**Band gap, energy above the bulk, layer spacing and mean nearest-neighbour distance across sheets that contain selenium**

For 10 sheets that contain selenium, the band gap, energy above the bulk, layer spacing and mean nearest-neighbour distance were calculated with PBEsol+D3(BJ) using SIESTA, and the results are collected below.

| crystal | form | band gap (eV) | energy above the bulk (J/m²) | layer spacing (Å) | mean nearest-neighbour distance (Å) |
|---|---|---|---|---|---|
| GaSe | 3 layers | 1.375 | 0.485 | 7.8370 | 2.45 |
| In4TeSe2S | 2 layers | 1.094 | 0.488 | 8.2948 | 2.63 |
| Ga2In2TeSe3 | 2 layers | 1.015 | 0.503 | 8.1459 | 2.54 |
| SnSeS | 2 layers | 0.759 | 0.633 | 5.6259 | 2.63 |
| Bi2Se3 | 2 layers | 0.515 | 0.765 | 9.3027 | 2.89 |
| Sb2As2Te5Se | 2 layers | 0.410 | 0.840 | 9.5674 | 2.86 |
| HgPbTeSe | 2 layers | 0.394 | 0.597 | 8.1350 | 2.80 |
| BiSbSe3 | 2 layers | 0.375 | 0.713 | 9.3020 | 2.86 |
| SnSe2 | 4 layers | 0.308 | 0.676 | 5.7489 | 2.73 |
| BiSbTe2Se | 3 layers | 0.279 | 0.908 | 9.6331 | 2.97 |

BiSbTe2Se has the largest layer spacing in the table, at 9.6331 Å, and SnSeS the smallest, at 5.6259 Å. The mean nearest-neighbour distance mostly rises along with the layer spacing. It does not hold for Ga2In2TeSe3 and SnSe2. Here the crystal with the larger layer spacing, Ga2In2TeSe3 (8.1459 Å against 5.7489 Å), is also the one whose mean nearest-neighbour distance is smaller (2.54 Å against 2.73 Å). GaSe and SnSeS are a further exception. GaSe has the larger layer spacing (7.8370 Å against 5.6259 Å), yet its mean nearest-neighbour distance is smaller (2.45 Å against 2.63 Å).